Computed change in volume per atom, maximum gap near the Fermi level and distance to the site's neighbours of point defects in crystals that contain indium

The table lists 12 point defects in crystals that contain indium with their change in volume per atom, maximum gap near the Fermi level and distance to the site's neighbours. We calculated these values with PBEsol, using VASP.

<table>
<tr><th>crystal</th><th>crystal structure</th><th>defect</th><th>change in volume (%)</th><th>max. gap near the Fermi level (eV)</th><th>mean distance to neighbours (Å)</th></tr>
<tr><td>AlGaIn2P4</td><td>Cm</td><td>25% Si, −2% biaxial strain in the (001) plane</td><td>-1.610</td><td>0.966</td><td>2.32</td></tr>
<tr><td>AlInAsP</td><td>Pmm2</td><td>Pb-doped, cell of 32 atoms</td><td>2.745</td><td>0.509</td><td>2.74</td></tr>
<tr><td>AlGa2InP4</td><td>Cm</td><td>12.5% Ge</td><td>0.454</td><td>0.392</td><td>2.42</td></tr>
<tr><td>Ga2In3P5</td><td>I-4m2</td><td>10% Te</td><td>4.545</td><td>0.607</td><td>2.76</td></tr>
<tr><td>Sc3InN4</td><td>P2/c</td><td>Al-doped, cell of 32 atoms</td><td>-2.067</td><td>0.819</td><td>2.19</td></tr>
<tr><td>Ga2InP3</td><td>Cm</td><td>25% Zn</td><td>-0.858</td><td>0.984</td><td>2.35</td></tr>
<tr><td>AlGa2In3N6</td><td>Cm</td><td>16.7% C</td><td>1.494</td><td>0.423</td><td>2.07</td></tr>
<tr><td>In2O3</td><td>R-3c</td><td>12.5% Si</td><td>-4.007</td><td>0.914</td><td>1.86</td></tr>
<tr><td>AlInS3</td><td>R3c</td><td>Pb-doped, cell of 30 atoms</td><td>1.160</td><td>0.696</td><td>2.77</td></tr>
<tr><td>Al2In3As3P2</td><td>Cm</td><td>16.7% S</td><td>-0.185</td><td>0.630</td><td>2.52</td></tr>
<tr><td>ScAlIn2N4</td><td>Pm</td><td>12.5% O</td><td>1.014</td><td>0.661</td><td>2.14</td></tr>
<tr><td>GaInP2</td><td>R3m</td><td>Pb-doped, cell of 28 atoms</td><td>1.692</td><td>0.490</td><td>2.64</td></tr>
</table>

Among these crystals, the change in volume per atom is largest for Ga2In3P5 with 10% Te (4.545 %). It is smallest for In2O3 with 12.5% Si (-4.007 %). A larger maximum gap near the Fermi level usually goes with a smaller change in volume per atom in this set. Compare Ga2In3P5 with 10% Te with AlGa2InP4 with 12.5% Ge. The maximum gap near the Fermi level is larger for Ga2In3P5 with 10% Te (0.607 eV against 0.392 eV). The change in volume per atom is larger for Ga2In3P5 with 10% Te (4.545 % against 0.454 %).